For 7 tellurium-doped crystals, we calculated change in volume per atom, maximum gap near the Fermi level and distance to the site's neighbours with rev-vdW-DF2 as implemented in VASP, and the results are collected below.

```
crystal,crystal structure,defect,change in volume (%),max. gap near the Fermi level (eV),mean distance to neighbours (Å)
InI,Cmcm,"Te-doped, cell of 24 atoms",-3.37,0.8,3.1582
InBr,Cmcm,"Te-doped, cell of 24 atoms",-2.43,0.7,3.1324
BiSI,Pnma,"Te-doped, cell of 24 atoms",-0.96,1.0,3.1378
SnSe2,CdI2 type,"Te-doped, cell of 27 atoms",1.42,0.2,2.9244
CrWSe4,P-6m2,"Te-doped, cell of 24 atoms",1.67,0.3,2.7143
Sn2SeS3,P3m1,"Te-doped, cell of 36 atoms",1.95,0.5,2.8956
TiS3,P2_1/m,"Te-doped, cell of 32 atoms",2.16,0.3,2.4024
```

For the maximum gap near the Fermi level, the extremes are Te-doped BiSI (1.0 eV) and Te-doped SnSe2 (0.2 eV). On the whole, the maximum gap near the Fermi level follows the distance to the site's neighbours: a crystal with a larger distance to the site's neighbours usually has a larger maximum gap near the Fermi level. Look at Te-doped SnSe2 and Te-doped CrWSe4 to see that the rule is not strict: Te-doped SnSe2 has a larger distance to the site's neighbours (2.9244 Å against 2.7143 Å), but a smaller maximum gap near the Fermi level (0.2 eV against 0.3 eV). The 3 crystals that contain selenium have a mean maximum gap near the Fermi level of 0.3 eV, and the others one of 0.7 eV.